Computed gap between filled and empty levels and outward shift of the neighbours for a set of point defects in crystals that contain hafnium

Here we compare 10 point defects in crystals that contain hafnium in terms of their gap between filled and empty levels and outward shift of the neighbours. The values were computed with r2SCAN, using the unnamed code.

| crystal | crystal structure | defect | gap between filled and empty levels (eV) | mean outward shift of neighbours (Å) |
|---|---|---|---|---|
| HfNiGe | half-Heusler | Ge vacancy, cell of 23 atoms | 0.0 | 0.071 |
| Hf2AlPt2Sb | I-42d | Sb-on-Al antisite, cell of 24 atoms | 0.0 | 0.076 |
| ZrHf2N4 | Cmcm | N vacancy (next to 3 Hf and 2 Zr), cell of 41 atoms | 0.0 | 0.085 |
| Sr2HfTiO6 | I4/m | Ti vacancy, cell of 39 atoms | 0.0 | 0.084 |
| ZrHfTeS3 | – | Te-on-S antisite (site 2 of 3), sheet, cell of 36 atoms | 0.2 | 0.035 |
| HfVO4 | P2_1 | O vacancy (site 4 of 4), cell of 23 atoms | 0.3 | 0.186 |
| ZrHf2Te2S4 | – | Te-on-Hf antisite, sheet, cell of 36 atoms | 1.0 | 0.090 |
| ZrHfGe2O8 | I-4 | Ge vacancy (site 2 of 2), cell of 23 atoms | 1.3 | 0.126 |
| HfGeO4 | I4_1/a | O vacancy, cell of 23 atoms | 3.3 | -0.310 |
| ZrHf2TiO8 | I-4 | Zr-on-Hf antisite (8-fold site), cell of 48 atoms | 3.9 | 0.011 |

In this table, the gap between filled and empty levels and the outward shift of the neighbours show no clear relation to each other.